## Calculated effective hole mass and volume per atom of crystals that contain gold

The table lists the effective hole mass and volume per atom of 17 crystals that contain gold, calculated with PBE in the unnamed code.

```
crystal            hole mass (mₑ)  volume per atom (Å³)
Na6AgAuO4 (Cmmm)             4.49                18.616
AuReO4 (I4_1/a)              2.20                15.617
CsCuAuI3 (Ama2)              1.66                39.302
Au2BiSbSe4 (Cc)              1.48                32.110
Na3AuI4 (R-3m)               0.96                33.013
GaAuS3 (C2/c)                0.79                21.104
Au2BiSbS4 (Cc)               0.67                33.980
Al2CuAuO4 (P-6m2)            0.50                10.874
AuBiS2 (P-6m2)               0.49                28.827
NbAu3Se2S2 (Cmm2)            0.48                27.552
NbAu3Se4 (P-43m)             0.44                28.754
ScAuO2 (R-3m)                0.40                14.119
LiAuO (Fddd)                 0.35                13.307
CsAu3SbCl (P3m1)             0.32                35.804
LiAu7O4 (C2/m)               0.32                17.401
CsAu (CsCl type)             0.23                41.774
GaAuGeSe4 (I-4)              0.19                25.893
```

In this table, volume per atom and effective hole mass show no clear relation. The largest effective hole mass belongs to Na6AgAuO4, at 4.49 mₑ, and the smallest effective hole mass to GaAuGeSe4, at 0.19 mₑ.